Interlayer binding energy, layer spacing and band gap for a set of sheets that contain gallium: calculated values

This section reports calculated interlayer binding energy, layer spacing and band gap for 9 sheets that contain gallium. All values were obtained with PBE+D3(BJ) as implemented in VASP.

| crystal | form | binding energy of the two layers (J/m²) | layer spacing (Å) | band gap (eV) |
|---|---|---|---|---|
| GaSe | turned 180°, Se over Ga | 0.29 | 7.99 | 1.5 |
| GaCBr | parallel, Br over Ga | 0.29 | 10.18 | 0.0 |
| Ga2SeS | parallel, S over Ga | 0.29 | 7.81 | 1.7 |
| GaInTeSe | turned 180°, Te over In | 0.30 | 8.39 | 1.1 |
| GaInTe2 | turned 180°, Te over In | 0.30 | 8.61 | 0.8 |
| GaIn2Se4 | turned 180°, Se over In | 0.30 | 13.20 | 0.0 |
| ScGaS3 | parallel, S over a deeper S | 0.33 | 9.04 | 0.0 |
| GaSbSe2S | parallel, Se over Se | 0.36 | 9.08 | 0.5 |
| GaSbTeSe2 | turned 180°, Se over Sb | 0.44 | 9.52 | 0.0 |

The largest layer spacing in the table belongs to GaIn2Se4 (13.20 Å), the smallest to Ga2SeS (7.81 Å). A larger layer spacing mostly goes together with a smaller band gap in this table. One departure from the trend concerns GaSbSe2S and ScGaS3. With a layer spacing of 9.08 Å, GaSbSe2S lies above ScGaS3 at 9.04 Å, but its band gap, 0.5 eV, is larger than that of ScGaS3, 0.0 eV.